Crystals of space group R3m compared by elastic constant C13 and minimum optical phonon frequency

We calculated the elastic constant C13 and minimum optical phonon frequency of 11 crystals of space group R3m with PET-OMat-S, running the calculations in UPET. The table gathers the results.

| crystal | C13 (GPa) | min. optical phonon at Γ (cm⁻¹) |
|---|---|---|
| Li2MgSiGe2 | 22 | 60.7 |
| Mg2Hg2TeSe3 | 26 | 18.4 |
| Ga4B3Sb7 | 33 | 26.2 |
| GaBAsN | 38 | 125.0 |
| CoNi3N | 166 | 99.0 |
| B5Sb3As2 | 37 | 69.1 |
| HgCdSe2 | 28 | 26.8 |
| CaSnS3 | 27 | 55.2 |
| TiNi9Mo2 | 136 | 110.7 |
| LuFeCoO4 | 111 | 84.2 |
| ZrNbSiGe | 112 | 149.3 |

Start by finding the ends of the range. CoNi3N has the highest elastic constant C13 in the table, 166 GPa, and Li2MgSiGe2 has the lowest elastic constant C13, 22 GPa. In this table, minimum optical phonon frequency and elastic constant C13 tend to move in the same direction, with a higher minimum optical phonon frequency in most cases pairing with a higher elastic constant C13. The trend breaks for Li2MgSiGe2 and Ga4B3Sb7: Li2MgSiGe2 has a higher minimum optical phonon frequency (60.7 cm⁻¹, against 26.2 cm⁻¹ for Ga4B3Sb7), but the elastic constant C13 of Li2MgSiGe2 is lower, at 22 GPa against 33 GPa.